Listed here are volume per atom and formation energy for 8 crystals of space group Cc. The values were obtained from calculations with MACE-MPA-0 in MACE 0.3.16.

```
crystal   volume per atom (Å³)  formation energy (eV/atom)
HfGeN2O                   17.1                     −1.3104
ScIn2N3                   15.6                     −0.5311
MnAgAsS3                  22.3                     −0.2683
AlGaInN3                  12.5                     −0.6260
AgHgAsS3                  23.7                     −0.1243
AlGaO3                    13.3                     −2.5260
Na4CuO3                   14.9                     −1.2029
Al3AsP2                   21.5                     −0.5852
```

At the top of the range in volume per atom stands AgHgAsS3 with 23.7 Å³. At the bottom stands AlGaInN3 with 12.5 Å³. Crystals with a larger volume per atom mostly have a higher formation energy as well. An exception is seen for HfGeN2O and AlGaInN3: HfGeN2O has the larger volume per atom of the two (17.1 Å³ against 12.5 Å³), yet its formation energy is lower (−1.3104 eV/atom against −0.6260 eV/atom). Averaged over the 3 crystals that contain arsenic, the volume per atom is 22.5 Å³. The remaining crystals average 14.7 Å³. Calculations of this kind leave open whether all of these crystals can be made, and some of them exist only on paper.